Each row of the table belongs to one of 10 point defects in crystals that contain nickel and shows its distance to the site's neighbours and substitution energy, as the unnamed code calculates them with HSE06.

<table>
<tr><th>crystal</th><th>crystal structure</th><th>defect</th><th>mean distance to neighbours (Å)</th><th>substitution energy (eV)</th></tr>
<tr><td>Nb2Ni</td><td>I4/mcm</td><td>Mo-doped, cell of 24 atoms</td><td>2.96</td><td>0.44</td></tr>
<tr><td>ZrNi2Si2</td><td>I4/mmm</td><td>Ta-doped, cell of 25 atoms</td><td>2.94</td><td>1.62</td></tr>
<tr><td>Ga5Ni</td><td>I4/mcm</td><td>Cu-doped, cell of 24 atoms</td><td>2.63</td><td>1.07</td></tr>
<tr><td>NiSi2</td><td>fluorite</td><td>Zr-doped, cell of 24 atoms</td><td>2.63</td><td>2.86</td></tr>
<tr><td>NiSi</td><td>P2_13</td><td>Sn-doped, cell of 32 atoms</td><td>2.55</td><td>1.45</td></tr>
<tr><td>CaNiGe</td><td>P4/nmm</td><td>Ga-doped, cell of 24 atoms</td><td>2.43</td><td>0.29</td></tr>
<tr><td>MgGa3Ni4</td><td>R-3m</td><td>Si-doped, cell of 32 atoms</td><td>2.37</td><td>-0.25</td></tr>
<tr><td>Hf2Ni2Si3</td><td>Cmcm</td><td>Ge-doped, cell of 28 atoms</td><td>2.37</td><td>0.49</td></tr>
<tr><td>HfNi2Si2</td><td>I4/mmm</td><td>As-doped, cell of 45 atoms</td><td>2.31</td><td>0.36</td></tr>
<tr><td>MnNiHO3</td><td>Cmc2_1</td><td>Ag-doped, cell of 24 atoms</td><td>2.12</td><td>5.49</td></tr>
</table>

Knowing the substitution energy of a crystal in this table tells us little about its distance to the site's neighbours. Of all entries, Ag-doped MnNiHO3 has the highest substitution energy, at 5.49 eV, and Si-doped MgGa3Ni4 the lowest substitution energy, at -0.25 eV.